I computed the transverse speed of sound and longitudinal speed of sound for 16 crystals of four elements with MACE-MPA-0, using MACE, and collect the results in the following table. The mean atomic mass is not a result of my calculations. It follows directly from the formula.

```
crystal,structure,transverse speed of sound (km/s),longitudinal speed of sound (km/s),mean atomic mass (u)
HfTiTa2Si8,Cm,3.784,6.430,67.74
SrSc2SnO6,R3,3.567,6.660,39.22
AlGaIn2O6,Pm,3.514,6.647,42.23
Ba2ZrNbO6,P4/mmm,3.486,6.346,55.48
HfCo2MoSi2,Pmn2_1,3.261,6.150,74.75
HfCoNiSi2,Cccm,3.173,5.782,70.46
V2MnCdO7,C2,2.612,5.605,34.66
Al5SbAs5P,Cm,2.370,5.072,55.19
Mg3TeSeS,Imm2,2.366,4.757,51.92
LiNi3Cu3Ge,Amm2,2.314,4.804,55.79
ZrTi3Pd4Sn4,P-43m,2.244,4.554,94.61
LaRu2SbO6,R3,2.180,4.969,55.88
LaIn2BO6,R32,1.727,4.492,47.54
MgZnHg2Te4,Pmm2,1.563,3.055,125.16
CsPbBrCl2,P4/mmm,1.489,2.844,98.18
NiCuAg4Sn2,Pmm2,1.399,3.384,98.89
```

- In this table HfTiTa2Si8 has the highest transverse speed of sound, 3.784 km/s, and NiCuAg4Sn2 the lowest, 1.399 km/s.
- Crystals with a higher transverse speed of sound mostly have a higher longitudinal speed of sound as well.
- One counterexample is Mg3TeSeS compared with LaRu2SbO6. Its transverse speed of sound is higher (2.366 km/s versus 2.180 km/s), while its longitudinal speed of sound is lower (4.757 km/s versus 4.969 km/s).
- I average the transverse speed of sound separately: 3.406 km/s for the 3 crystals that contain hafnium, and 2.372 km/s for the rest.